The table lists the basal-plane Drude plasma energy, basal-plane product of resistivity and mean free path and elastic constant C12 of 11 crystals of space group I4/mmm that contain carbon, calculated with PBEsol in the unnamed plane-wave code.

```
crystal   basal-plane Drude plasma energy (eV)  basal-plane product of resistivity and mean free path (×10⁻¹⁶ Ω m²)  C12 (GPa)
ZrNb2CN2                                  8.38                                                                  5.9      264.5
Ti2MoCN2                                  7.59                                                                  5.5      260.8
Ta2NbC3                                   7.98                                                                  6.8      259.0
Zr3CN2                                    7.06                                                                  8.9      188.1
Ti3C2N                                    5.20                                                                 11.7      166.4
Hf3C2N                                    5.73                                                                 13.0      156.0
Zr3C2N                                    5.28                                                                 13.8      153.5
Hf2TiC3                                   3.12                                                                 30.5      146.8
YAg2B2C                                   5.08                                                                 13.7      141.3
Sc2AlC2                                   4.73                                                                 11.7       82.0
Sc2GaC2                                   4.34                                                                 13.4       73.2
```

Elastic constant C12 and basal-plane Drude plasma energy mostly change together, with higher elastic constants C12 going along with higher basal-plane Drude plasma energies. The trend does not always hold. Hf2TiC3 has a higher elastic constant C12 than Sc2AlC2 (146.8 GPa against 82.0 GPa), yet its basal-plane Drude plasma energy is lower: 3.12 eV compared with 4.73 eV. The values Ti3C2N 166.4 GPa, Zr3C2N 153.5 GPa, Hf3C2N 156.0 GPa show that the elastic constant C12 is not monotonic down the group.